Calculated density and volume per atom of crystals that contain indium

Below are 13 crystals that contain indium. The density and volume per atom in the table come from PBEsol calculations run in the unnamed plane-wave code. Unlike the other columns, the mean atomic mass comes from the formula, not from the calculations.

```
crystal    structure  density (g/cm³)  volume per atom (Å³)  mean atomic mass (u)
InP            Pm-3n             3.83                 31.64                 72.90
InP         wurtzite             4.77                 25.38                 72.90
InP           I4/mmm             5.20                 23.27                 72.90
InSe            C2/m             5.75                 27.99                 96.90
Al3In5N8          Cm             5.95                 13.38                 47.94
InH        CsCl type             6.49                 14.81                 57.91
Ga2InN3       Cmc2_1             6.52                 12.58                 49.38
GaIn3N4         P3m1             6.75                 14.45                 58.78
In3Sb     Cu3Au type             7.34                 26.35                116.55
In2Co3S2        R-3m             7.37                 15.14                 67.22
In2Sb       P6_3/mmc             7.41                 26.23                117.13
GaIn3N4        I-43m             7.96                 12.26                 58.78
In2Au          Fm-3m            10.14                 23.31                142.20
```

There is a tendency for the volume per atom to be larger where the mean atomic mass is higher. Compare In2Au with InP (Pm-3n): at 142.20 u against 72.90 u, the mean atomic mass of In2Au is higher, while its volume per atom of 23.31 Å³ is smaller than the 31.64 Å³ of InP (Pm-3n). For the 4 crystals that contain nitrogen, the mean volume per atom comes to 13.17 Å³, compared with 23.79 Å³ for all other entries. The extremes of the volume per atom are InP (Pm-3n) at 31.64 Å³ and GaIn3N4 (I-43m) at 12.26 Å³.